Volume per atom and density of crystals of space group P4/mmm

The table lists the volume per atom and density of 14 crystals of space group P4/mmm, calculated with PBE in VASP 6.6.1. The mean atomic mass in the table is determined by the composition alone and is not an output of the calculations. Measured volumes are generally slightly smaller than those from PBE, and measured densities slightly higher.

```
crystal,volume per atom (Å³),mean atomic mass (u),density (g/cm³)
Ca3H2C,16.78,22.38,2.21
Nb2Te,21.70,104.47,7.99
LiHf2O2,15.86,79.18,8.29
Be5Te2,28.03,42.89,2.54
Li2ZrN3,11.74,24.52,3.47
ScGaSI2,29.37,80.11,4.53
K2F,41.37,32.40,1.30
CdSnSe2,24.83,97.27,6.50
BaZr2O3,18.07,61.30,5.63
Ga4SeS,26.26,64.99,4.11
YNbTl,32.98,128.73,6.48
Na4AgS3,31.07,37.00,1.98
Cd3Cl2,27.20,81.63,4.98
PbHO2,20.12,60.05,4.96
```

Crystals with a higher density tend to have a higher mean atomic mass, although not without exception. Although the density of LiHf2O2 (8.29 g/cm³) is higher than that of YNbTl (6.48 g/cm³), the mean atomic mass of LiHf2O2 (79.18 u) is lower than that of YNbTl (128.73 u). YNbTl is the less dense of the two although its atoms are heavier, because its volume per atom is larger (32.98 Å³ against 15.86 Å³ for LiHf2O2). Likewise, the density of BaZr2O3 (5.63 g/cm³) is higher than that of ScGaSI2 (4.53 g/cm³), while the mean atomic mass of BaZr2O3 (61.30 u) is lower than that of ScGaSI2 (80.11 u). The heavier atoms of ScGaSI2 do not make it denser than BaZr2O3, because its volume per atom of 29.37 Å³ is sufficiently larger than the 18.07 Å³ of BaZr2O3. The highest density in the table is found for LiHf2O2, with 8.29 g/cm³. The lowest density is that of K2F, with 1.30 g/cm³.